This entry records the density, formation energy and volume per atom of 14 crystals that contain lanthanum. The values came from MACE-MPA-0+D3(BJ) calculations run in MACE. Mean atomic masses were taken from the formulas, not from the calculations.

```
crystal,density (g/cm³),mean atomic mass (u),formation energy (eV/atom),volume per atom (Å³)
LaLuO3 (Pnma),8.382,72.4,-3.8333,14.338
LaScO3 (I4/mcm),5.866,46.4,-3.7344,13.126
LaScO3 (cubic perovskite),5.812,46.4,-3.5869,13.249
NaLaZr2O6 (Amm2),5.108,44.0,-3.3216,14.316
NaLaZr2O6 (Fm-3m),5.170,44.0,-3.2168,14.142
LaNbO4 (P-4m2),6.583,49.3,-2.9924,12.436
LaSO (Cmce),5.420,62.3,-2.8854,19.095
KLaZrSnO6 (P-42c),5.867,48.4,-2.8674,13.697
LaZrNO2 (Pmma),6.374,55.2,-2.7903,14.387
La4S5O (Cm),4.903,73.2,-2.5173,24.790
LaCuSO (P4/nmm),6.384,62.6,-2.2211,16.290
KLaTe2 (R-3m),4.741,108.3,-1.4835,37.930
La2AsN (Fd-3m),6.665,91.7,-1.4106,22.843
La2AsN (Imma),6.559,91.7,-1.2865,23.211
```

In most cases, a crystal with a higher formation energy also showed a larger volume per atom. Against this tendency, the volume per atom of LaNbO4 (12.436 Å³) was smaller than that of LaLuO3 (14.338 Å³), even though LaNbO4 had the higher formation energy (−2.9924 eV/atom against −3.8333 eV/atom).